A survey of ionisation energy, band gap and electron affinity in films that contain aluminium

Using VASP 6.6.1 with LAK, the ionisation energy, band gap and electron affinity were calculated for 12 films that contain aluminium, and the results are gathered in the table. All calculations start from structures that had already been relaxed with PBE.

```
crystal	crystal structure	film	ionisation energy (eV)	band gap (eV)	electron affinity (eV)
Al3Ga3Bi2SbAs3(010)	Cm	6.4 Å	4.92	0.4	4.5
AlBN2(010)	Cm	8.2 Å	4.96	2.4	2.6
AlSb(110)	zinc blende	13.2 Å	5.02	1.1	3.9
AlGa2As3(100)	I-4m2	8.1 Å	5.43	1.6	3.8
AlInAsP(11-20)	R3m	8.2 Å	5.62	1.8	3.8
AlAs(110)	zinc blende	12.2 Å	5.68	1.6	4.1
AlB2N3(100)	Imm2	6.8 Å	5.78	2.8	3.0
Al2AsP(11-20)	P3m1	7.9 Å	6.00	2.4	3.6
GaAlP2(11-20)	R3m	7.8 Å	6.01	2.0	4.1
AlGaInP3(010)	Cm	4.0 Å	6.02	2.5	3.5
LaAlO3(100)	I4/mcm	10.8 Å	6.45	4.3	2.2
Al2O3(10-11)	R-3c	4.0 Å	7.47	3.9	3.6
```

Looking down the table, the crystals with a larger electron affinity mostly show a smaller band gap. Al2O3(10-11) does not fit this tendency: its electron affinity is larger than that of AlBN2(010) (3.6 eV against 2.6 eV), yet its band gap is larger (3.9 eV against 2.4 eV). The largest band gap in the table belongs to LaAlO3(100) (4.3 eV), and the smallest to Al3Ga3Bi2SbAs3(010) (0.4 eV). Splitting the table helps here: the 5 crystals that contain arsenic average 1.6 eV in band gap, the remaining ones 2.7 eV.